For this exercise, 10 crystals of the NiAs type were calculated with r2SCAN+rVV10 in VASP, and the table gives their mean nearest-neighbour distance, density of states near the Fermi level, lattice parameter c and Fermi velocity.

```
crystal  mean nearest-neighbour distance (Å)  DOS within 0.2 eV of the Fermi level (states/eV per atom)  c (Å)  mean Fermi velocity (×10⁵ m/s)
BAs                                    2.315                                                      0.295   5.49                            11.9
RhPb                                   2.745                                                      0.370   5.79                             7.8
NiSb                                   2.576                                                      0.446   5.11                             6.7
NiBi                                   2.659                                                      0.595   5.22                             6.3
TcN                                    2.147                                                      0.592   5.69                             5.8
ScS                                    2.621                                                      0.530   6.37                             4.4
NbN                                    2.247                                                      0.294   5.88                             4.2
TaP                                    2.528                                                      0.351   6.68                             4.0
ScSe                                   2.741                                                      0.626   6.59                             3.4
ScTe                                   2.942                                                      0.754   6.92                             3.1
```

On the whole, the lattice parameter c decreases as the Fermi velocity increases. Check BAs and NiSb for yourself. BAs has the higher Fermi velocity (11.9 ×10⁵ m/s, against 6.7 ×10⁵ m/s for NiSb), yet its lattice parameter c (5.49 Å) is larger than that of NiSb (5.11 Å).